Defect formation energy and maximum shift of a host atom of helium interstitials: calculated values

Scope: 9 helium interstitials. Quantities: defect formation energy and maximum shift of a host atom. Method: PBEsol, run in VASP.

| crystal | crystal structure | defect | defect formation energy (eV) | max. shift of a host atom (Å) |
|---|---|---|---|---|
| As | R-3m | He interstitial, cell of 33 atoms | 1.4 | 0.17 |
| SiC | zinc blende | He interstitial, cell of 55 atoms | 2.8 | 0.05 |
| GaIn3P4 | P-43m | He interstitial, cell of 33 atoms | 0.6 | 0.03 |
| GeO2 | I-42d | He interstitial, cell of 25 atoms | 0.3 | 0.04 |
| NiB | Cmcm | He interstitial, cell of 25 atoms | 5.9 | 0.21 |
| InCuSe2 | P-4m2 | He interstitial, cell of 33 atoms | 0.6 | 0.09 |
| MgZnS2 | P-4m2 | He interstitial, +1.5% biaxial strain in the (001) plane, cell of 33 atoms | 0.6 | 0.07 |
| Sc2BC2 | I4/mmm | He interstitial, cell of 26 atoms | 2.0 | 0.15 |
| TiNbAlC | P-6m2 | He interstitial, cell of 33 atoms | 3.0 | 0.19 |

The maximum shift of a host atom and the defect formation energy tend to rise together. Where the maximum shift of a host atom is larger, the defect formation energy is mostly higher. One exception is the He interstitial in As against the He interstitial in SiC: the He interstitial in As has the larger maximum shift of a host atom (0.17 Å against 0.05 Å), yet its defect formation energy is lower (1.4 eV against 2.8 eV). The defect formation energy is highest for the He interstitial in NiB, at 5.9 eV, and lowest for the He interstitial in GeO2, at 0.3 eV. The energies given are for neutral defects. Atoms added or removed are exchanged with the pure elements.